Here we collect 8 crystals of space group Cm. For each one the table gives the volume per atom, formation energy and density, calculated with PBE+D3(BJ) using GPAW.

```json
[
  {"crystal": "Ta2W2Se3S5", "volume per atom (Å³)": 19.029, "formation energy (eV/atom)": -0.921, "density (g/cm³)": 8.194},
  {"crystal": "HfNbSn2S8", "volume per atom (Å³)": 21.708, "formation energy (eV/atom)": -0.920, "density (g/cm³)": 4.878},
  {"crystal": "ZrSnSe2S2", "volume per atom (Å³)": 23.751, "formation energy (eV/atom)": -0.924, "density (g/cm³)": 5.034},
  {"crystal": "MgCdBr2Cl2", "volume per atom (Å³)": 25.722, "formation energy (eV/atom)": -1.503, "density (g/cm³)": 3.953},
  {"crystal": "Ga3Te2Se", "volume per atom (Å³)": 28.042, "formation energy (eV/atom)": -0.388, "density (g/cm³)": 5.362},
  {"crystal": "GaInTeSe", "volume per atom (Å³)": 29.444, "formation energy (eV/atom)": -0.382, "density (g/cm³)": 5.514},
  {"crystal": "In2TeSe", "volume per atom (Å³)": 32.021, "formation energy (eV/atom)": -0.369, "density (g/cm³)": 5.655},
  {"crystal": "AsPI4N2", "volume per atom (Å³)": 34.074, "formation energy (eV/atom)": -0.055, "density (g/cm³)": 3.908}
]
```

The highest formation energy in the table belongs to AsPI4N2 (−0.055 eV/atom). The lowest formation energy belongs to MgCdBr2Cl2 (−1.503 eV/atom). On the whole, a higher formation energy goes with a larger volume per atom in this table. Expect some exceptions. Not every pair follows this. For Ta2W2Se3S5 the formation energy is −0.921 eV/atom and the volume per atom is 19.029 Å³. For MgCdBr2Cl2 they are −1.503 eV/atom and 25.722 Å³. So the higher formation energy here comes with the smaller volume per atom. The 3 crystals that contain tellurium have a mean formation energy of −0.380 eV/atom. For the others the mean is −0.865 eV/atom.